Results for crystals of space group P3_121 that contain oxygen: minimum direct gaps

The minimum direct gaps of 13 crystals of space group P3_121 that contain oxygen were computed at the HSE06@PBE level with GPAW. The table below gives the results. Structure relaxation had been done earlier with PBEsol. The mean atomic mass column followed directly from each formula and was not calculated.

```
crystal,minimum direct gap (eV),mean atomic mass (u)
AlNO4,7.927,17
Ga2O3,3.459,37
InPO4,5.121,35
BaZnO2,4.061,59
InAsO4,4.303,42
AlSbO4,4.556,35
SrLi2SiO4,6.723,24
B2O3,8.797,14
AlBiO4,2.884,50
HfO2,6.125,70
AlPO4,7.702,20
CO2,8.774,15
CaLi2SiO4,6.896,18
```

Where the minimum direct gap was larger, the mean atomic mass was usually lower. HfO2 and Ga2O3 went against this tendency. HfO2 had the larger minimum direct gap (6.125 eV against 3.459 eV), yet its mean atomic mass (70 u) was higher than that of Ga2O3 (37 u). The largest minimum direct gap in the table belonged to B2O3 (8.797 eV), the smallest to AlBiO4 (2.884 eV).